### Calculated density and formation energy of crystals of space group Pmc2_1

For 14 crystals of space group Pmc2_1, the density and formation energy given below were calculated with PET-OMAD-S using UPET. Unlike the other quantities, the mean atomic mass is taken from the formula rather than calculated.

| crystal | density (g/cm³) | formation energy (eV/atom) | mean atomic mass (u) |
|---|---|---|---|
| TiSiGe | 5.467 | -0.50 | 49.53 |
| MoSiGe | 7.417 | -0.39 | 65.55 |
| Al2AsP | 3.069 | -0.49 | 39.96 |
| ZrTaSi2 | 8.503 | -0.77 | 82.09 |
| PtIrGe2 | 14.059 | -0.45 | 133.14 |
| Zn3MoN4 | 5.859 | -0.17 | 43.51 |
| HfTi3Si4 | 5.963 | -0.85 | 54.30 |
| ZnCdTe2 | 5.797 | -0.38 | 108.25 |
| ZrVSi2 | 5.420 | -0.65 | 49.58 |
| Cu3PS4 | 4.186 | -0.22 | 43.73 |
| TiPt2Si | 12.979 | -0.86 | 116.53 |
| ZrNbSi2 | 6.183 | -0.85 | 60.08 |
| GaAlP2 | 3.244 | -0.48 | 39.66 |
| Zr2WMoSi4Ge4 | 7.767 | -0.35 | 72.09 |

In most cases the mean atomic mass is higher where the density is higher. MoSiGe departs from this: its density is higher than that of ZnCdTe2 (7.417 g/cm³ against 5.797 g/cm³), yet its mean atomic mass is lower (65.55 u against 108.25 u). That ZnCdTe2 is less dense than MoSiGe while having heavier atoms follows from its volume per atom, 31.0 Å³ against 14.7 Å³. Crystals that contain phosphorus, 3 in number, average a density of 3.500 g/cm³, the others 7.765 g/cm³.